Lattice parameter a and Poisson's ratio of crystals of the WC type

Here are 9 crystals of the WC type. For each one the table gives the lattice parameter a and Poisson's ratio. These are calculated values, from SevenNet-0 runs in SevenNet 0.13.0.

```json
[
  {"crystal": "RhW", "a (Å)": 2.8254, "Poisson's ratio": 0.4208},
  {"crystal": "CoW", "a (Å)": 2.7233, "Poisson's ratio": 0.4119},
  {"crystal": "CuAg", "a (Å)": 2.8201, "Poisson's ratio": 0.3897},
  {"crystal": "WN", "a (Å)": 2.8727, "Poisson's ratio": 0.3869},
  {"crystal": "MoP", "a (Å)": 3.2491, "Poisson's ratio": 0.3645},
  {"crystal": "MoC", "a (Å)": 2.9316, "Poisson's ratio": 0.3291},
  {"crystal": "HfN", "a (Å)": 3.0988, "Poisson's ratio": 0.3133},
  {"crystal": "NbC", "a (Å)": 3.1143, "Poisson's ratio": 0.3021},
  {"crystal": "NbN", "a (Å)": 2.9686, "Poisson's ratio": 0.2924}
]
```

MoP has the largest lattice parameter a in the table, at 3.2491 Å. CoW has the smallest lattice parameter a, at 2.7233 Å. Crystals with a larger lattice parameter a tend to have a lower Poisson's ratio. The rule is not strict. MoP is an exception. Its lattice parameter a is larger than that of NbN (3.2491 Å against 2.9686 Å). Yet its Poisson's ratio is higher: 0.3645 against 0.2924. 3 crystals in the table contain tungsten. Their mean lattice parameter a is 2.8071 Å. The rest average 3.0304 Å.